### Point defects in crystals that contain oxygen: calculated maximum atomic spin moment and maximum gap near the Fermi level

The following table gives calculated values for the maximum atomic spin moment and maximum gap near the Fermi level of 14 point defects in crystals that contain oxygen. The calculations were carried out in GPAW with PBEsol.

\begin{tabular}{lrrrr}
\hline
crystal & crystal structure & defect & max. spin moment of an atom (μB) & max. gap near the Fermi level (eV) \\
\hline
GeO2 & P4\_2/mnm & P-doped, cell of 24 atoms & 0.33 & 0.461 \\
CuCrO2 & C2/m & Cr-on-Cu antisite, cell of 32 atoms & 3.43 & 0.589 \\
MgMnO3 & R-3 & Mn vacancy, cell of 39 atoms & 2.62 & 0.645 \\
WMoO6 & Cmm2 & 4.17\% N & 0.22 & 0.784 \\
GeSn3O8 & Pmmm & Sn vacancy (site 2 of 3), cell of 23 atoms & 0.36 & 0.965 \\
MgZnO2 & P3m1 & Ag-doped, cell of 32 atoms & 0.31 & 1.164 \\
SiO2 & P4\_12\_12 & Cu interstitial, cell of 25 atoms & 0.24 & 1.398 \\
CsRbO & half-Heusler & Rb vacancy, −0.5\% biaxial strain in the (001) plane, cell of 23 atoms & 0.08 & 1.649 \\
TiGeO3 & – & 25\% Sb, sheet & 0.26 & 1.673 \\
ZnCdSiO4 & I2\_12\_12\_1 & Zn-on-Si antisite, cell of 28 atoms & 0.23 & 1.709 \\
Y2O3 & P6/mmm & Y vacancy, cell of 29 atoms & 0.12 & 2.600 \\
CsAlO2 & I4\_1/amd & Hg-doped, −1\% biaxial strain in the (001) plane, cell of 32 atoms & 0.09 & 2.949 \\
MgTiO3 & R3c & In-doped, cell of 40 atoms & 0.08 & 3.277 \\
Mg3ZnO4 & Cmmm & Zn vacancy, −1\% biaxial strain in the (001) plane, cell of 31 atoms & 0.13 & 3.658 \\
\hline
\end{tabular}

Broadly speaking, the maximum gap near the Fermi level decreases as the maximum atomic spin moment increases in this set, so that a larger maximum atomic spin moment generally means a smaller maximum gap near the Fermi level. The trend does not hold for the Zn vacancy in Mg3ZnO4 and the Rb vacancy in CsRbO. Although the maximum atomic spin moment of the Zn vacancy in Mg3ZnO4 is larger (0.13 μB compared with 0.08 μB), its maximum gap near the Fermi level of 3.658 eV is larger than the 1.649 eV of the Rb vacancy in CsRbO.